**Crystals of space group Amm2: formation energy, volume per atom and density**

The table lists the formation energy, volume per atom and density of 17 crystals of space group Amm2. All values were calculated with PBE in SIESTA.

| crystal | formation energy (eV/atom) | volume per atom (Å³) | density (g/cm³) |
|---|---|---|---|
| KNbO3 | −2.6201 | 13.36 | 4.475 |
| ReW3O12 | −2.0444 | 14.08 | 6.851 |
| W3TeO12 | −1.6754 | 14.34 | 6.304 |
| NbSe2F | −1.2019 | 27.54 | 4.067 |
| Zn4SeO3 | −1.1878 | 15.00 | 5.377 |
| Zr5HfTi4Si6 | −0.8662 | 17.59 | 5.869 |
| Hf3Nb5C8 | −0.7791 | 11.75 | 9.678 |
| Al4AsPN2 | −0.7393 | 15.67 | 3.204 |
| Zn4Se3O | −0.7360 | 20.87 | 5.116 |
| Ti3NiPd2Ge3 | −0.6496 | 15.39 | 7.589 |
| TaNb4C4N | −0.4674 | 11.50 | 8.877 |
| Al4SbAsP2 | −0.4381 | 23.98 | 3.172 |
| Hf3Ti3Al2Pt | −0.4158 | 18.85 | 9.087 |
| Ta2CS | −0.3461 | 14.64 | 11.514 |
| GaInP2 | −0.3022 | 24.04 | 4.256 |
| Li3La3Si4 | −0.2338 | 23.39 | 3.904 |
| Ni2Cu3Ag | 0.1265 | 12.54 | 9.179 |

Of all entries, NbSe2F shows the largest volume per atom, 27.54 Å³. At the other end is TaNb4C4N, with 11.50 Å³. A higher density usually goes with a smaller volume per atom in this table. Compare Hf3Ti3Al2Pt and KNbO3. Hf3Ti3Al2Pt has the higher density, 9.087 g/cm³ against 4.475 g/cm³. Its volume per atom, 18.85 Å³, is still larger than the 13.36 Å³ of KNbO3. Why Hf3Ti3Al2Pt is denser than KNbO3: its atoms are heavier on average. The masses are 103.12 u and 36.00 u. This is enough to offset the larger volume per atom of Hf3Ti3Al2Pt. Ta2CS and TaNb4C4N are another exception. Ta2CS has the higher density, 11.514 g/cm³ against 8.877 g/cm³. Yet its volume per atom is larger, 14.64 Å³ against 11.50 Å³. The mean atomic mass is 101.49 u for Ta2CS and 61.46 u for TaNb4C4N. The heavier atoms outweigh the larger volume per atom. That is why Ta2CS is the denser crystal. Split the table by whether the crystals contain carbon. The 3 that do have a mean volume per atom of 12.63 Å³. The others have 18.33 Å³.